Volume per atom, Debye temperature and Young's modulus of crystals that contain tin

The table below lists the volume per atom, Debye temperature and Young's modulus of 20 crystals that contain tin, calculated with PET-OMAD-S in UPET 0.3.1. Calculations of this kind do not show whether all of these crystals can be made. Some of them exist only on paper.

```
crystal,structure,volume per atom (Å³),elastic Debye temperature (K),Young's modulus (GPa)
HfSi2Ge2SnN8,P1,11.7,526,205.5
Mg4Si2GeSnN8,P1,11.7,664,212.7
Si6SnC3,Cm,13.7,558,162.5
Ta12Si2GeSn,Fm-3,16.9,306,216.2
GeSn6C5,Pmm2,17.5,397,162.4
AlSn2N,P6_3/mmc,18.2,245,63.4
Na2AgSn,F-43m,21.5,209,41.8
Mg3Sn,Cu3Au type,21.8,318,67.0
CuAu3Sn2Sb2,P2,21.8,176,64.0
SiSnPbC,Pmm2,22.3,246,77.3
Si4Ge5Sn,Cm,22.5,347,97.1
SnS2,Fd-3m,22.9,299,71.2
In3Au2Sn,R3m,23.6,129,34.4
Ge7Sn,P-43m,24.2,287,85.0
WSnSe4,Imma,25.1,185,46.0
Cd2SiSnAs4,Ama2,25.9,236,62.4
LaSn3,Cu3Au type,26.6,164,45.3
KSnAs,P6_3mc,30.8,202,38.6
SnPbTe2,R-3m,32.2,178,55.7
SnPb4Te5,I4/mmm,33.0,166,52.8
```

A higher Young's modulus mostly goes with a higher Debye temperature in this table. The trend does not hold for every pair. CuAu3Sn2Sb2 has the higher Young's modulus (64.0 GPa against 41.8 GPa), yet its Debye temperature is lower than that of Na2AgSn (176 K against 209 K). A further exception is SnPb4Te5. Its Young's modulus is higher than that of KSnAs (52.8 GPa against 38.6 GPa), yet its Debye temperature is lower (166 K against 202 K). The Young's modulus hardly separates Mg4Si2GeSnN8 (212.7 GPa) from Ta12Si2GeSn (216.2 GPa). The Debye temperature does: 664 K against 306 K.